### Computed refractive index and formation energy for a set of crystals that contain sodium

Calculated values (r2SCAN, the unnamed code) of the refractive index and formation energy are tabulated for 13 crystals that contain sodium.

| crystal | structure | long-wavelength refractive index | formation energy (eV/atom) |
|---|---|---|---|
| NaH2N | Fddd | 1.551 | −0.41 |
| Na3SbSe4 | I-43m | 2.297 | −0.88 |
| Na2AlGaS4 | I-4 | 2.005 | −1.30 |
| Na2O | antifluorite | 1.691 | −1.35 |
| Na2SeO4 | Fddd | 1.546 | −1.49 |
| NaLi3PbO4 | P-1 | 1.943 | −1.67 |
| Na3Y3Se2S4 | P-1 | 2.224 | −2.11 |
| NaNbO3 | C2/c | 1.905 | −2.68 |
| NaLiNb2O6 | C2/c | 1.925 | −2.72 |
| NaLiNb2O6 | R3 | 2.183 | −2.75 |
| KNaNb2O6 | R3m | 2.197 | −2.75 |
| NaTaO3 | R3c | 2.147 | −2.89 |
| NaYO2 | R-3m | 1.830 | −3.05 |

No clear relation between the formation energy and the refractive index is seen in this table. Na3SbSe4 has the highest refractive index (2.297) and Na2SeO4 the lowest refractive index (1.546).